Calculations with PBEsol in SIESTA 5.4.2 give the density of states near the Fermi level and distance to the site's neighbours listed below for 6 point defects in crystals that contain calcium.

| crystal | crystal structure | defect | DOS within 0.4 eV of the Fermi level (states/eV per atom) | mean distance to neighbours (Å) |
|---|---|---|---|---|
| CaCuO2 | P4/mmm | 12.5% Ag | 0.2 | 2.0399 |
| Ba2CaOsO6 | Fm-3m | 16.7% N | 0.3 | 1.7523 |
| Ca3Cu2Cl2O4 | I4/mmm | 25% P | 0.3 | 2.2292 |
| Ca3ZnCu2O6 | P2/m | 16.7% N | 0.3 | 1.7900 |
| CaPt2 | cubic Laves | 6.25% Au | 0.6 | 2.7267 |
| CaLi2 | cubic Laves | La-doped, cell of 24 atoms | 0.8 | 3.5910 |

The density of states near the Fermi level broadly follows the distance to the site's neighbours: where the distance to the site's neighbours is larger, the density of states near the Fermi level is mostly higher too. An exception is found in CaCuO2 with 12.5% Ag and Ba2CaOsO6 with 16.7% N: although the distance to the site's neighbours of CaCuO2 with 12.5% Ag is larger (2.0399 Å against 1.7523 Å), its density of states near the Fermi level is lower than that of Ba2CaOsO6 with 16.7% N (0.2 states/eV per atom against 0.3 states/eV per atom). Of all crystals listed, La-doped CaLi2 has the largest distance to the site's neighbours (3.5910 Å), while Ba2CaOsO6 with 16.7% N has the smallest (1.7523 Å).